# Calculated volume per atom and density of crystals that contain bismuth

For this part of the work we calculated the volume per atom and density of 10 crystals that contain bismuth, using LAK as implemented in VASP, and the results are collected in the table below. The mean atomic mass depends only on the formula, so it is not an outcome of the calculations.

| crystal | structure | volume per atom (Å³) | mean atomic mass (u) | density (g/cm³) |
|---|---|---|---|---|
| BaSrScBiO6 | R3 | 14.7 | 57 | 6.478 |
| Sr2AlBiO6 | Fm-3m | 12.8 | 51 | 6.568 |
| La2ScBiO6 | Fm-3m | 15.8 | 63 | 6.584 |
| Sr2GaBiO6 | Fm-3m | 13.4 | 55 | 6.801 |
| AgBiF4 | Pmn2_1 | 14.7 | 65 | 7.409 |
| TiBiO3 | cubic perovskite | 12.7 | 61 | 7.981 |
| ZnBi2O6 | P4_2/mnm | 13.2 | 64 | 8.085 |
| Bi2SO2 | I4/mmm | 18.6 | 96 | 8.628 |
| Pd2BiSb | P-6m2 | 23.6 | 136 | 9.582 |
| Ru4BiP | P4mm | 16.7 | 107 | 10.647 |

The density ranges from 6.478 g/cm³ for BaSrScBiO6 up to 10.647 g/cm³ for Ru4BiP. There is a general tendency for the density to be higher where the mean atomic mass is higher, even if not every crystal follows it. This tendency does not hold everywhere. BaSrScBiO6 has a higher mean atomic mass than Sr2AlBiO6 (57 u against 51 u), yet its density of 6.478 g/cm³ is lower than the 6.568 g/cm³ of Sr2AlBiO6. Throughout this work the density is taken as the mean atomic mass over the volume per atom. For masses in u and volumes in Å³, this ratio times 1.6605 is the density in g/cm³.